## Crystals of two elements, computed density and volume per atom

This table covers 18 crystals of two elements. The columns give density and volume per atom, calculated with PBE in VASP. Unlike the other values, the mean atomic mass is fixed by the formula.

| crystal | density (g/cm³) | volume per atom (Å³) | mean atomic mass (u) |
|---|---|---|---|
| Rb4Sb (Im-3m) | 2.2 | 68.6 | 92.7 |
| Si2Sn5 (P-62m) | 3.9 | 39.1 | 92.8 |
| Ga2As (Pn-3m) | 3.7 | 31.8 | 71.5 |
| Sn2Sb (R3m) | 6.5 | 30.4 | 119.7 |
| Sb2Se (antifluorite) | 6.2 | 28.6 | 107.5 |
| YSb (CsCl type) | 6.3 | 27.6 | 105.3 |
| Y2Ge3 (P-6m2) | 5.5 | 23.7 | 79.1 |
| Y3F2 (Pmmm) | 4.3 | 23.4 | 60.9 |
| LiHg2 (CdI2 type) | 10.1 | 22.4 | 136.0 |
| GaCd2 (I4/mmm) | 7.3 | 22.3 | 98.2 |
| Al4Pt (Pm-3m) | 4.6 | 21.9 | 60.6 |
| BiC (rock salt) | 10.8 | 17.0 | 110.5 |
| InPt3 (Cu3Au type) | 17.5 | 16.6 | 175.0 |
| CuMo7 (Cmmm) | 9.9 | 15.4 | 91.9 |
| CuAu (CsCl type) | 14.4 | 15.0 | 130.3 |
| TaSi3 (P4/mmm) | 7.4 | 15.0 | 66.3 |
| Be6N (Pm-3m) | 1.6 | 10.1 | 9.7 |
| SiB3 (P6/mmm) | 2.9 | 8.6 | 15.1 |

The density is highest for InPt3 (17.5 g/cm³) and lowest for Be6N (1.6 g/cm³). Crystals with a higher mean atomic mass mostly have a higher density as well. Rb4Sb does not follow this. Its mean atomic mass is higher than that of Al4Pt, 92.7 u against 60.6 u. Yet its density is lower: 2.2 g/cm³ against 4.6 g/cm³. Why is Rb4Sb less dense than Al4Pt, with heavier atoms? Its volume per atom is larger, 68.6 Å³ against 21.9 Å³. Since density is mean atomic mass over volume per atom, this fully explains it. A further exception follows. Si2Sn5 has a higher mean atomic mass than TaSi3 (92.8 u against 66.3 u). Its density is lower (3.9 g/cm³ against 7.4 g/cm³). Volume per atom: 39.1 Å³ for Si2Sn5, 15.0 Å³ for TaSi3. This difference outweighs the heavier atoms of Si2Sn5. So Si2Sn5 is less dense. Density is mean atomic mass over volume per atom. Rb4Sb and CuMo7 almost match in mean atomic mass (92.7 u, 91.9 u). In density they differ clearly (2.2 g/cm³, 9.9 g/cm³).

Compared with measurement, PBE usually overestimates volumes slightly. Densities are underestimated slightly as a result.